The table gives the band gaps calculated for 12 crystals that contain sulfur. The calculations were performed with VASP at the r2SCAN level. Prior to these calculations, all structures were relaxed at the PBE level. No calculation is involved in the mean atomic mass, which is fixed by the formula of each compound.

```
crystal,structure,band gap (eV),mean atomic mass (u)
ZrHfSnS6,P3m1,0.0,64.53
Mg2SeS,R3m,3.3,39.91
GaAgSeS,Cc,0.9,72.16
Al4AsPS3,P-6m2,0.0,34.44
MoTeS,F-43m,0.0,85.20
HfTiSn2S8,C2/m,0.4,60.02
Zr3PtS8,R-3m,0.7,60.44
KNbS3,R3m,0.7,45.64
Y4Sb2S3,P-43m,0.2,77.26
FeAgSO,R3m,0.0,52.94
AlGaS3,R32,1.7,38.58
PbS,rock salt,0.8,119.63
```

The band gap does not vary in any systematic way with the mean atomic mass for these crystals.

Whether all of these crystals can actually be prepared is not shown by calculations of this type, and some of them exist only as theoretical structures.